## Calculated maximum gap near the Fermi level and maximum atomic spin moment of point defects in crystals that contain rubidium

Calculations with PBEsol in SIESTA gave the maximum gap near the Fermi level and maximum atomic spin moment of 8 point defects in crystals that contain rubidium, which are listed in the table. Structure relaxation had been done earlier with r2SCAN.

| crystal | crystal structure | defect | max. gap near the Fermi level (eV) | max. spin moment of an atom (μB) |
|---|---|---|---|---|
| RbAsF6 | R-3 | F vacancy, cell of 23 atoms | 2.525 | 0.400 |
| Rb2TiCu2S4 | P4_2/mcm | 6.25% P | 1.211 | 0.405 |
| RbCdF3 | cubic perovskite | Ag-doped, cell of 35 atoms | 2.225 | 0.500 |
| Rb3As5O9 | P31m | Si-doped, cell of 34 atoms | 1.573 | 0.621 |
| Rb2TeSe4 | C2/m | 25% Nb | 0.325 | 1.063 |
| CsRbNi2Cl6 | P-6m2 | Cl vacancy (site 2 of 2), cell of 29 atoms | 0.232 | 1.430 |
| Rb4MoS4 | P-43m | S vacancy, cell of 35 atoms | 0.323 | 1.612 |
| Rb3Cr2Cl9 | P6_3/mmc | Ta-doped, cell of 28 atoms | 1.049 | 3.204 |

The F vacancy in RbAsF6 had the largest maximum gap near the Fermi level, at 2.525 eV, and the Cl vacancy in CsRbNi2Cl6 the smallest, at 0.232 eV. Crystals with a larger maximum atomic spin moment mostly had a smaller maximum gap near the Fermi level. An exception appeared between Ta-doped Rb3Cr2Cl9 and the Cl vacancy in CsRbNi2Cl6. The maximum atomic spin moment was 3.204 μB for Ta-doped Rb3Cr2Cl9 and 1.430 μB for the Cl vacancy in CsRbNi2Cl6, but the maximum gap near the Fermi level was 1.049 eV and 0.232 eV, so the maximum gap near the Fermi level of Ta-doped Rb3Cr2Cl9 was larger. The F vacancy in RbAsF6 and Rb2TiCu2S4 with 6.25% P had nearly the same maximum atomic spin moment (0.400 μB and 0.405 μB) but clearly different maximum gaps near the Fermi level (2.525 eV and 1.211 eV).